### Results for films that contain lithium: surface energy and band gap

This table holds surface energy and band gap of 9 films that contain lithium, all worked out by calculation in VASP with PBEsol.

\begin{tabular}{lrrrr}
\hline
crystal & crystal structure & film & surface energy (J/m²) & band gap (eV) \\
\hline
NaLiH4N2(010) & Fdd2 & 10.5 Å & 0.22 & 2.3 \\
RbLiS(100) & P4/nmm & 8.7 Å & 0.40 & 2.2 \\
NaLi5P2(11-20) & P3m1 & 8.6 Å & 0.65 & 1.0 \\
Li2CuO2(010) & Immm & 5.5 Å & 0.70 & 0.0 \\
LiAuSn2(10-10) & P-3m1 & 15.0 Å & 0.75 & 0.0 \\
Li3Ga2(0001) & R-3m & 4.6 Å & 0.76 & 0.0 \\
LiZn(111) & Fd-3m & 7.0 Å & 0.93 & 0.0 \\
Li2GaRh(110) & F-43m & 6.3 Å & 1.14 & 0.0 \\
LiRh(11-20) & WC type & 6.6 Å & 1.80 & 0.0 \\
\hline
\end{tabular}

Broadly, as the band gap rises here, the surface energy falls. At the top of the range in surface energy stands LiRh(11-20), with 1.80 J/m². At the bottom stands NaLiH4N2(010), with 0.22 J/m².